Calculated substitution energy and density of states near the Fermi level of point defects in crystals that contain tin

The table below lists the substitution energy and density of states near the Fermi level I have calculated so far for 13 point defects in crystals that contain tin, using PBEsol in GPAW.

| crystal | crystal structure | defect | substitution energy (eV) | DOS within 0.4 eV of the Fermi level (states/eV per atom) |
|---|---|---|---|---|
| SiSn7 | P-43m | C-doped, cell of 32 atoms | 2.66 | 0.13 |
| Li7Sn2 | Cmmm | Cd-doped, cell of 36 atoms | 1.47 | 0.24 |
| Si2GeSnC2 | P3m1 | In-doped, cell of 36 atoms | 1.39 | 0.17 |
| Si6Ge5Sn | P3m1 | B-doped, cell of 36 atoms | 0.76 | 0.08 |
| Sn | P6_3/mmc | P-doped, cell of 36 atoms | 0.64 | 0.22 |
| Ge9Sn | R3m | P-doped, cell of 30 atoms | 0.55 | 0.15 |
| Ge3Sn | R3m | Si-doped, +0.5% biaxial strain in the (0001) plane, cell of 28 atoms | 0.15 | 0.09 |
| SiGe2Sn | P3m1 | Al-doped, cell of 36 atoms | 0.10 | 0.11 |
| Ge2SnC | R3m | Ga-doped, cell of 28 atoms | 0.09 | 0.11 |
| Na3Sn | I4/mmm | Pb-doped, cell of 32 atoms | 0.03 | 0.38 |
| Si3Ge3Sn2 | Cm | Ga-doped, cell of 32 atoms | -0.04 | 0.12 |
| NiCuAgSn | F-43m | Al-doped, cell of 32 atoms | -0.43 | 0.40 |
| Si3Ge2Sn2C3 | P3m1 | N-doped, cell of 30 atoms | -0.61 | 0.14 |

The values of density of states near the Fermi level do not follow the substitution energy in any obvious way. Among the crystals that contain germanium, 8 in all, the density of states near the Fermi level averages 0.12 states/eV per atom, against 0.27 states/eV per atom for the others. For the defects, which are neutral, I give energies for atoms exchanged with the pure elements.